This memo collects calculated change in volume per atom and density of states near the Fermi level for 8 point defects in crystals that contain silicon. The calculations were run with LDA in CP2K 2026.2.

| crystal | crystal structure | defect | change in volume (%) | DOS within 0.4 eV of the Fermi level (states/eV per atom) |
|---|---|---|---|---|
| NiSi | Pnma | 6.25% Ga, −0.5% biaxial strain in the (001) plane | 0.383 | 0.26 |
| Si2GeC | R3m | 7.14% Sb | 5.720 | 0.14 |
| SiGeSn2 | R3m | 14.3% In | 0.914 | 0.14 |
| Si4GeSn3 | P-43m | C-doped, cell of 32 atoms | −3.949 | 0.06 |
| CoNi3Si8 | Pm-3m | 6.25% Al | 0.325 | 0.18 |
| Ga4SiPb | R3m | 25% Sn | 6.732 | 0.45 |
| Co3NiSi8 | Pm-3m | 12.5% As | 2.802 | 0.25 |
| Si4Ge5Sn | R3m | Ga-doped, cell of 40 atoms | 0.252 | 0.09 |

The change in volume per atom ranges from −3.949 % for C-doped Si4GeSn3 to 6.732 % for Ga4SiPb with 25% Sn. The change in volume per atom and the density of states near the Fermi level mostly move in the same direction. A crystal with a larger change in volume per atom usually also has a higher density of states near the Fermi level.

Compare Si2GeC with 7.14% Sb and NiSi with 6.25% Ga: the change in volume per atom is larger for Si2GeC with 7.14% Sb (5.720 % as opposed to 0.383 %), yet the density of states near the Fermi level of Si2GeC with 7.14% Sb is lower, at 0.14 states/eV per atom against 0.26 states/eV per atom. The 3 crystals that contain tin have a mean change in volume per atom of −0.928 %. For the others, the mean is 3.192 %.